The values in the table below are the density and lattice parameter a of 8 crystals of space group I4mm that contain germanium, calculated with LDA using GPAW 26.7.0. I included the mean atomic mass, though it comes from the formula alone and not from the calculations.

```
crystal  density (g/cm³)  mean atomic mass (u)  a (Å)
LaFeGe3              7.7                    83  4.269
LaRhGe3              8.0                    92  4.367
WSiGe               11.3                    95  3.236
MoSiGe               7.9                    66  3.225
LaIrGe3              9.5                   110  4.382
SrPtGe3              8.4                   100  4.448
CsPtGe3              8.4                   109  4.547
VSiGe                6.4                    51  3.156
```

CsPtGe3 comes out with the largest lattice parameter a in the table (4.547 Å), and VSiGe with the smallest lattice parameter a (3.156 Å). The lattice parameter a and the mean atomic mass broadly go together here, so that a larger lattice parameter a usually comes with a higher mean atomic mass. Not every pair fits, though. LaFeGe3 has a lattice parameter a of 4.269 Å and WSiGe one of 3.236 Å, so LaFeGe3 is the one with the larger lattice parameter a, and still its mean atomic mass of 83 u is lower than the 95 u of WSiGe. The mean lattice parameter a is 3.206 Å for the 3 crystals that contain silicon and 4.403 Å for all the others. With LDA, volumes usually come out slightly smaller than measured, which makes the densities slightly too high.